# Calculated mean nearest-neighbour distance and surface energy of films with (11-20) faces

The mean nearest-neighbour distance and surface energy shown below were computed for 17 films with (11-20) faces using MACE-MPA-0 in MACE 0.3.16.

| crystal | crystal structure | film | mean nearest-neighbour distance (Å) | surface energy (J/m²) |
|---|---|---|---|---|
| Na6BiSb(11-20) | P-6m2 | 13.6 Å | 3.112 | 0.315 |
| BaCd2Sb2(11-20) | P-3m1 | 7.3 Å | 2.986 | 0.437 |
| KMgAs(11-20) | P6_3mc | 8.9 Å | 2.859 | 0.293 |
| InNiAuSn(11-20) | P3m1 | 8.4 Å | 2.598 | 0.770 |
| CaGa2As2(11-20) | R-3m | 4.0 Å | 2.546 | 0.572 |
| Mg5TeS4(11-20) | R-3m | 7.5 Å | 2.509 | 0.527 |
| CoRh(11-20) | WC type | 9.3 Å | 2.491 | 2.377 |
| Ga4SbAsP2(11-20) | R3m | 10.0 Å | 2.423 | 0.512 |
| Ga5AsP4(11-20) | R3m | 7.9 Å | 2.361 | 0.678 |
| Cr2WP3(11-20) | P-6m2 | 9.3 Å | 2.316 | 2.135 |
| ZrHfC2(11-20) | P-6m2 | 8.3 Å | 2.244 | 3.029 |
| Ca2N(11-20) | R-3m | 7.2 Å | 2.228 | 0.756 |
| TaNbCN(11-20) | P3m1 | 7.4 Å | 2.143 | 2.394 |
| ScInCdO4(11-20) | R3m | 3.5 Å | 2.069 | 0.724 |
| VC(11-20) | WC type | 7.0 Å | 2.031 | 3.138 |
| TiCrC2(11-20) | R-3m | 5.9 Å | 1.965 | 2.758 |
| LiGaO2(11-20) | R-3m | 4.4 Å | 1.922 | 1.543 |

The mean nearest-neighbour distance and the surface energy broadly move in opposite directions: where the mean nearest-neighbour distance is larger, the surface energy is usually lower. Among the departures from this tendency is CoRh(11-20). Its mean nearest-neighbour distance of 2.491 Å exceeds the 2.069 Å of ScInCdO4(11-20), whereas its surface energy (2.377 J/m²) is higher than the 0.724 J/m² found for ScInCdO4(11-20).